Calculated mean nearest-neighbour distance and band gap of single layers that contain selenium

Using CP2K at the PBE level, the mean nearest-neighbour distance and band gap were obtained for 13 single layers that contain selenium. They are listed below.

\begin{tabular}{lrr}
\hline
crystal & mean nearest-neighbour distance (Å) & band gap (eV) \\
\hline
ReWMoSe3S3 & 2.43 & 0.000 \\
NbWSe2S2 & 2.47 & 0.000 \\
W4Te5Se3 & 2.65 & 0.000 \\
ReTeSe & 2.58 & 0.000 \\
Ta2Nb2Se7S & 2.56 & 0.000 \\
NbSn3Se4S4 & 2.60 & 0.000 \\
CdPt3Se4 & 2.49 & 0.400 \\
Pt3GeSe4 & 2.50 & 0.207 \\
ZrHfSeS3O2 & 2.12 & 1.117 \\
Mo2TeSe2S & 2.53 & 1.280 \\
PbSb2Te2Se2 & 2.99 & 0.227 \\
ZrHf2TeSe5 & 2.70 & 0.193 \\
Zr2PtSe6 & 2.61 & 0.732 \\
\hline
\end{tabular}

No consistent trend connects the mean nearest-neighbour distance with the band gap in the table. The mean band gap is 0.681 eV over the 3 crystals that contain zirconium and 0.211 eV over the remainder.